Listed here are 6 films with (110) faces together with their mean nearest-neighbour distance and work function, each obtained from a PBE calculation in Quantum ESPRESSO.

| crystal | crystal structure | film | mean nearest-neighbour distance (Å) | work function (eV) |
|---|---|---|---|---|
| NaTl3Pb2(110) | – | 8 Å, Pb at the surface | 3.32 | 3.76 |
| AgAu(110) | P4/mmm | 10.3 Å | 2.88 | 4.65 |
| AlNi(110) | CsCl type | 8.2 Å | 2.46 | 4.77 |
| Ir(110) | fcc | 4.1 Å | 2.57 | 4.82 |
| ScGaBC2(110) | – | 9 Å, Ga at the surface | 1.75 | 4.87 |
| Ni2AuIr(110) | Pmmm | 8.7 Å | 2.56 | 5.22 |

- Of all entries, ScGaBC2(110) has the smallest mean nearest-neighbour distance at 1.75 Å, and NaTl3Pb2(110) the largest at 3.32 Å.
- As a rule, though with some exceptions, the crystals with the larger work functions have the smaller mean nearest-neighbour distances.
- Not every pair follows the pattern. For Ir(110) and AlNi(110), the work functions are 4.82 eV and 4.77 eV, so Ir(110) has the larger work function, yet the mean nearest-neighbour distances are 2.57 Å and 2.46 Å, and the mean nearest-neighbour distance of Ir(110) is the larger one.